## Density of states near the Fermi level, maximum shift of a host atom, outward shift of the neighbours and defect formation energy of point defects in crystals that contain hafnium

Here we compare 6 point defects in crystals that contain hafnium by their density of states near the Fermi level, maximum shift of a host atom, outward shift of the neighbours and defect formation energy. All values come from calculations with r2SCAN in the unnamed plane-wave code.

\begin{tabular}{lrrrrrr}
\hline
crystal & crystal structure & defect & DOS within 0.4 eV of the Fermi level (states/eV per atom) & max. shift of a host atom (Å) & mean outward shift of neighbours (Å) & defect formation energy (eV) \\
\hline
Hf2Ti2C3N & R-3m & Ti vacancy, cell of 31 atoms & 0.19 & 0.14 & 0.11 & 7.00 \\
HfMo2 & cubic Laves & Hf vacancy, cell of 23 atoms & 0.75 & 0.01 & -0.01 & 5.90 \\
ZrHfN2 & P-6m2 & Zr vacancy, cell of 47 atoms & 0.25 & 0.08 & 0.08 & 3.94 \\
Hf3TiN4 & C2/m & Hf vacancy (site 3 of 4), cell of 47 atoms & 0.31 & 0.15 & 0.06 & 2.12 \\
ZrHfV4 & F-43m & Zr-on-V antisite, cell of 24 atoms & 1.73 & 0.19 & 0.17 & 0.53 \\
HfN & NiAs type & Hf vacancy, cell of 35 atoms & 0.23 & 0.11 & 0.10 & -0.36 \\
\hline
\end{tabular}

When we move to crystals whose maximum shift of a host atom is larger, the outward shift of the neighbours mostly becomes larger too. The tendency does not hold for the Hf vacancy in Hf3TiN4 and the Hf vacancy in HfN. Although the Hf vacancy in Hf3TiN4 has a larger maximum shift of a host atom (0.15 Å against 0.11 Å), its outward shift of the neighbours is smaller than that of the Hf vacancy in HfN (0.06 Å against 0.10 Å). Of all entries, the Zr-on-V antisite in ZrHfV4 has the largest maximum shift of a host atom, at 0.19 Å, and the Hf vacancy in HfMo2 the smallest maximum shift of a host atom, at 0.01 Å. All defects here carry no charge, and their energies assume that atoms are exchanged with the pure elements.